The 6 crystals of space group P6_3/mmc in the table below are compared by their band gap and maximum atomic spin moment, which were computed with VASP 6.6.1 at the r2SCAN+rVV10 level. Before these calculations, the structures of the crystals had been relaxed with a different method, r2SCAN. The mean atomic mass in the table is not a result of the calculations, since it follows directly from the chemical formula.

| crystal | mean atomic mass (u) | band gap (eV) | max. spin moment of an atom (μB) |
|---|---|---|---|
| CsMnI3 | 113.71 | 2.8 | 4.453 |
| CsVI3 | 112.91 | 1.6 | 2.654 |
| CsVBr3 | 84.71 | 1.7 | 2.649 |
| RbNiCl3 | 50.10 | 2.2 | 1.574 |
| CsNiI3 | 114.46 | 1.4 | 1.413 |
| RbCuCl3 | 51.07 | 0.0 | 0.558 |

- The two ends of the range of maximum atomic spin moment are CsMnI3, with the largest maximum atomic spin moment of 4.453 μB, and RbCuCl3, with the smallest maximum atomic spin moment of 0.558 μB.
- In most cases, the crystals with a larger band gap are also the ones whose maximum atomic spin moment is larger, so the two properties tend to rise together.
- RbNiCl3 does not follow this trend, however: its band gap is larger than that of CsVI3 (2.2 eV against 1.6 eV), yet its maximum atomic spin moment, 1.574 μB, is smaller than the 2.654 μB of CsVI3.
- The 3 crystals that contain iodine have a mean maximum atomic spin moment of 2.840 μB, compared with 1.594 μB for the rest.